# Computed volume per atom and Drude plasma energy for a set of crystals of two elements

The following table reports calculated volume per atom and Drude plasma energy for 6 crystals of two elements, obtained with PBEsol in VASP. The mean atomic mass is included for reference and is fixed by the formula, independent of the calculations.

```
crystal   structure  mean atomic mass (u)  volume per atom (Å³)  Drude plasma energy (eV)
LiSc           C2/m                  25.9                  20.7                     2.577
NiAs      NiAs type                  66.8                  13.9                     6.572
HfAl2        I4/mmm                  77.5                  17.5                     5.290
NiPt           R-3m                 126.9                  13.0                     7.056
Pt2Rh     CdI2 type                 164.4                  14.5                     8.180
TaPt3    Cu3Au type                 191.5                  15.4                     4.375
```

For the majority of entries, a crystal whose volume per atom is larger than that of another has a lower Drude plasma energy. This trend is not without exceptions. HfAl2 has a larger volume per atom than TaPt3 (17.5 Å³ against 15.4 Å³), yet its Drude plasma energy is higher (5.290 eV against 4.375 eV).